# Table of maximum atomic spin moment, density of states near the Fermi level, mean nearest-neighbour distance and degree of spin polarisation near the Fermi level, crystals of space group P4mm

Below, 6 crystals of space group P4mm with their maximum atomic spin moment, density of states near the Fermi level, mean nearest-neighbour distance and degree of spin polarisation near the Fermi level, each value calculated at the PBE+D3(BJ) level in VASP.

| crystal | max. spin moment of an atom (μB) | DOS within 0.2 eV of the Fermi level (states/eV per atom) | mean nearest-neighbour distance (Å) | degree of spin polarisation (%) |
|---|---|---|---|---|
| TiCuBi2O6 | 0.6 | 0.3 | 1.9848 | 98.9 |
| Fe4TeS3 | 0.2 | 0.6 | 2.1917 | 7.0 |
| Fe4Te3Se | 2.0 | 0.7 | 2.4914 | 20.3 |
| Fe4Te3S | 1.9 | 0.7 | 2.3950 | 6.8 |
| Mn4Te3Se | 1.7 | 0.7 | 2.4864 | 46.6 |
| CeBiSe2Cl2 | 0.8 | 1.2 | 2.8225 | 87.7 |

The mean nearest-neighbour distance of CeBiSe2Cl2 is the largest in the set (2.8225 Å), and that of TiCuBi2O6 is the smallest (1.9848 Å). Sorting by mean nearest-neighbour distance roughly sorts by density of states near the Fermi level as well, with a larger mean nearest-neighbour distance usually meaning a higher density of states near the Fermi level.